Elemental crystals: calculated density and mean nearest-neighbour distance

The table below lists the calculated density and mean nearest-neighbour distance of 7 elemental crystals. All values were obtained with MEAM in LAMMPS.

\begin{tabular}{lrrr}
\hline
crystal & structure & density (g/cm³) & mean nearest-neighbour distance (Å) \\
\hline
C & Ia-3 & 3.688 & 1.584 \\
Co & I-43m & 8.755 & 2.322 \\
Fe & I-43m & 7.761 & 2.377 \\
Cu & P6\_3/mmc & 8.942 & 2.553 \\
Ti & P6/mmm & 4.478 & 2.737 \\
Ti & R-3m & 4.511 & 2.900 \\
Zr & Ibam & 6.513 & 2.991 \\
\hline
\end{tabular}

Of all the entries, Zr reaches the largest mean nearest-neighbour distance, 2.991 Å, whereas C shows the smallest, 1.584 Å. No clear connection between the density and the mean nearest-neighbour distance emerges from these values.